**Young's modulus and lattice parameter a for crystals with the zinc-blende structure that contain selenium**

This table collects 7 crystals with the zinc-blende structure that contain selenium together with their Young's modulus and lattice parameter a. The values come from calculations with PET-MAD-S 1.6, run in UPET.

| crystal | Young's modulus (GPa) | a (Å) |
|---|---|---|
| HgSe | 34.70 | 6.202 |
| CdSe | 41.17 | 6.135 |
| MgSe | 46.50 | 5.955 |
| AgSe | 12.32 | 5.900 |
| ZnSe | 76.94 | 5.665 |
| CuSe | 47.42 | 5.433 |
| BeSe | 134.97 | 5.164 |

As a general tendency, the lattice parameter a is smaller where the Young's modulus is higher. CdSe and AgSe go against this. With 41.17 GPa, CdSe has the higher Young's modulus (for AgSe it is 12.32 GPa), but the lattice parameter a of CdSe, 6.135 Å, is larger than that of AgSe, 5.900 Å. Look at the series ZnSe 76.94 GPa, CdSe 41.17 GPa, HgSe 34.70 GPa. Only one element is swapped, each time for the next one down its group, and the Young's modulus goes down every time. The Young's modulus runs from 12.32 GPa for AgSe up to 134.97 GPa for BeSe.